Minimum direct gap, ionisation energy, surface energy and electron affinity of films with (11-20) faces

With the unnamed code, the minimum direct gap, ionisation energy, surface energy and electron affinity were computed at the r2SCAN+D3(BJ) level for 17 films with (11-20) faces, which are collected in the following table.

| crystal | crystal structure | film | minimum direct gap (eV) | ionisation energy (eV) | surface energy (J/m²) | electron affinity (eV) |
|---|---|---|---|---|---|---|
| CdCN2(11-20) | R-3m | 12.3 Å | 2.565 | 5.06 | 0.7 | 2.5 |
| LiCuS(11-20) | P6_3/mmc | 3.9 Å | 2.690 | 4.19 | 0.8 | 1.5 |
| LiTaO3(11-20) | R3c | 5.1 Å | 4.457 | 6.60 | 1.4 | 2.1 |
| RbSrCO3F(11-20) | P-6m2 | 5.3 Å | 4.229 | 5.40 | 0.6 | 1.2 |
| Al2SbP(11-20) | R3m | 6.2 Å | 0.335 | 5.31 | 0.9 | 5.0 |
| Mg3N2(11-20) | R-3c | 5.4 Å | 0.516 | 2.86 | 1.9 | 2.3 |
| LiSbO3(11-20) | R-3 | 5.2 Å | 2.624 | 7.31 | 1.3 | 4.7 |
| AlN(11-20) | P6_3/mmc | 5.0 Å | 2.599 | 5.24 | 2.5 | 2.6 |
| Y2ScAlO6(11-20) | P-6m2 | 3.5 Å | 4.154 | 6.11 | 1.3 | 2.0 |
| InGaZnO4(11-20) | R3m | 8.2 Å | 2.064 | 6.22 | 1.4 | 4.3 |
| CuScO2(11-20) | P6_3/mmc | 6.5 Å | 2.519 | 4.32 | 1.4 | 1.8 |
| CaRu2O6(11-20) | P-31m | 10.4 Å | 0.302 | 5.38 | 1.0 | 5.1 |
| NaAuSe(11-20) | P6_3/mmc | 6.6 Å | 1.522 | 5.34 | 0.5 | 3.8 |
| Ca2SF2(11-20) | P-3m1 | 9.7 Å | 3.576 | 4.77 | 0.9 | 1.2 |
| ZnSiN2(11-20) | P3m1 | 13.8 Å | 1.266 | 4.99 | 1.4 | 3.7 |
| Zn2SeS(11-20) | P3m1 | 3.9 Å | 3.451 | 6.41 | 0.5 | 3.0 |
| GaHgSbTe(11-20) | R3m | 4.4 Å | 1.735 | 5.23 | 0.4 | 3.8 |

In this table, the ionisation energy does not follow the surface energy in any clear way.